# Calculated mean nearest-neighbour distance and heat capacity at 300 K of crystals of space group Pnma

Here we compare 11 crystals of space group Pnma in terms of their mean nearest-neighbour distance and heat capacity at 300 K. The values were computed with PBEsol, using VASP 6.6.1.

```
crystal  mean nearest-neighbour distance (Å)  isobaric heat capacity at 300 K (J/(K·mol of atoms))
SrH2                                   2.449                                                 14.13
ZrSi                                   2.589                                                 22.21
TiCoSi                                 2.369                                                 22.21
ZrMoSi                                 2.585                                                 22.60
AlPt                                   2.533                                                 23.42
ScPdSi                                 2.569                                                 23.64
LuPtSi                                 2.609                                                 23.91
PtGe                                   2.487                                                 24.52
LaGe                                   2.895                                                 25.14
PbBr2                                  2.976                                                 25.38
LaCu                                   2.756                                                 25.39
```

On the whole, the heat capacity at 300 K is higher in crystals whose mean nearest-neighbour distance is larger, although not in every case. One exception is ZrSi: its mean nearest-neighbour distance of 2.589 Å is larger than that of PtGe (2.487 Å), but its heat capacity at 300 K, 22.21 J/(K·mol of atoms), is lower than the 24.52 J/(K·mol of atoms) of PtGe.